Maximum zone-centre phonon frequency without LO shift, volume per atom, minimum optical phonon frequency and density of crystals that contain antimony

The table below lists the maximum zone-centre phonon frequency without LO shift, volume per atom, minimum optical phonon frequency and density of 9 crystals that contain antimony, all calculated with PBEsol in VASP.

| crystal | structure | max. phonon at Γ, no LO shift (cm⁻¹) | volume per atom (Å³) | min. optical phonon at Γ (cm⁻¹) | density (g/cm³) |
|---|---|---|---|---|---|
| GdPtSb | half-Heusler | 151.68 | 23.619 | 123 | 11.111 |
| Ca3SbP | Pmm2 | 271.72 | 33.669 | 66 | 2.692 |
| Mg3BiSb | P3m1 | 240.40 | 26.640 | 65 | 5.032 |
| Li2TlSb | Heusler | 241.70 | 20.951 | 51 | 6.737 |
| Pt2SbAs | P-6m2 | 191.79 | 19.151 | 51 | 12.721 |
| AlBSb2 | P3m1 | 541.08 | 23.336 | 48 | 5.004 |
| Al2Ga3Sb2As3 | R3m | 363.06 | 25.209 | 37 | 4.818 |
| Al3BiSbAs | P3m1 | 347.16 | 27.925 | 36 | 4.823 |
| PbSbS2Br | C2/m | 288.02 | 27.545 | 20 | 5.703 |

In general, the density goes down as the volume per atom goes up, although not in every case. PbSbS2Br and AlBSb2 depart from this pattern. The volume per atom is larger for PbSbS2Br (27.545 Å³) than for AlBSb2 (23.336 Å³), yet the density of PbSbS2Br, at 5.703 g/cm³, is higher than the 5.004 g/cm³ found for AlBSb2. The higher density of PbSbS2Br comes from its heavier atoms. Its mean atomic mass is 94.6 u, while that of AlBSb2 is 70.3 u. This more than makes up for the larger volume per atom of PbSbS2Br, because density is mass per atom divided by volume per atom. Although GdPtSb and AlBSb2 are very close in volume per atom, at 23.619 Å³ and 23.336 Å³, their densities of 11.111 g/cm³ and 5.004 g/cm³ are far apart.